### Effective electron mass, effective hole mass and band gap in crystals that contain boron, calculated values

This entry gives effective electron mass, effective hole mass and band gap for 6 crystals that contain boron. The values come from PBE+D3(BJ) calculations in GPAW 26.7.0. Relaxation of the structures was done earlier, with PBE. The column for mean atomic mass is not computed. It is taken from the chemical formula.

| crystal | mean atomic mass (u) | electron mass (mₑ) | hole mass (mₑ) | band gap (eV) |
|---|---|---|---|---|
| GaBP2 (P3m1) | 35.62 | 0.32 | 0.3 | 0.381 |
| AlB2AsP2 (P3m1) | 30.91 | 0.38 | 0.3 | 0.468 |
| Al2B3Sb5 (C2) | 69.52 | 0.31 | 0.2 | 0.716 |
| Al4GaInB2P8 (Pm) | 35.12 | 0.36 | 0.3 | 0.750 |
| Al2B3As5 (C2) | 46.10 | 0.36 | 0.2 | 0.992 |
| NaMgBO3 (C2/c) | 17.68 | 0.47 | 1.6 | 3.646 |

The mean atomic mass mostly runs against the effective electron mass. A larger effective electron mass tends to mean a lower mean atomic mass. Compare Al2B3As5 with GaBP2. Al2B3As5 has the larger effective electron mass (0.36 mₑ against 0.32 mₑ), but its mean atomic mass is higher (46.10 u against 35.62 u).

PBE+D3(BJ) usually gives band gaps below the measured values.